For 8 crystals that contain phosphorus, the densities of states near the Fermi level were calculated with rev-vdW-DF2 using VASP, and the results are given below. Before these calculations, all structures had been relaxed with PBE. Unlike the other columns, the mean atomic mass follows directly from each formula.

```
crystal              mean atomic mass (u)  DOS within 0.2 eV of the Fermi level (states/eV per atom)
Ir2P (antifluorite)                 138.5                                                        0.3
GaMo6P (Pm-3)                        84.5                                                        0.4
MnCoP (P-62m)                        48.3                                                        0.6
TaNbAsP (Imm2)                       94.9                                                        0.2
WP2 (C2/m)                           81.9                                                        0.3
MnNiP (P-62m)                        48.2                                                        0.6
In2SbP (R-3m)                        95.6                                                        0.5
MnCuP (P-62m)                        49.8                                                        0.7
```

At 0.7 states/eV per atom, the density of states near the Fermi level of MnCuP is the highest in the table. The lowest is that of TaNbAsP, at 0.2 states/eV per atom. A higher mean atomic mass is, as a rule, accompanied by a lower density of states near the Fermi level. Compare In2SbP and WP2: the mean atomic mass is 95.6 u for In2SbP and 81.9 u for WP2, while the density of states near the Fermi level is 0.5 states/eV per atom and 0.3 states/eV per atom. So the crystal with the higher mean atomic mass here has the higher density of states near the Fermi level.